Computed Poisson's ratio, shear modulus, bulk modulus and mean nearest-neighbour distance of crystals that contain oxygen

Collected below are the Poisson's ratio, shear modulus, bulk modulus and mean nearest-neighbour distance of 13 crystals that contain oxygen, obtained from SevenNet-l3i5 calculations carried out with SevenNet 0.13.0.

```
crystal             Poisson's ratio  shear modulus (GPa)  bulk modulus (GPa)  mean nearest-neighbour distance (Å)
Y2VPO8 (I-4m2)               0.3315                   48              127.68                               1.7616
Al3GaO6 (R3)                 0.2666                  122              220.54                               1.8866
Al2TlCuO4 (P-6m2)            0.3230                   58              143.57                               1.9722
MgZn4CdO6 (Cm)               0.3671                   35              119.74                               2.0124
GaInAg2O4 (P2/c)             0.3697                   34              118.19                               2.0794
Lu2Pb2O7 (C2/m)              0.3955                   19               86.27                               2.1054
ZrO2 (P2_1/c)                0.3013                   80              174.41                               2.1119
CuO (rock salt)              0.4019                   36              171.89                               2.1185
CdSnO3 (R32)                 0.3605                   43              138.42                               2.1409
Ba2TiPbO6 (Amm2)             0.2370                   58               90.18                               2.1424
Ba2TiCrO6 (P4/mmm)           0.2733                   81              151.75                               2.1673
LaTaSe2O2 (R-3m)             0.3662                   33              113.70                               2.5066
Ba4SO3 (Cmce)                0.3188                   21               50.64                               2.7387
```

A higher shear modulus generally goes along with a lower Poisson's ratio in this table. The tendency is not without exceptions. Thus CuO has a higher shear modulus than Ba4SO3 (36 GPa against 21 GPa), yet its Poisson's ratio is higher: 0.4019 compared with 0.3188. The Poisson's ratio ranges from 0.2370 for Ba2TiPbO6 to 0.4019 for CuO. The 3 crystals that contain barium have a mean Poisson's ratio of 0.2764, compared with 0.3483 for the rest.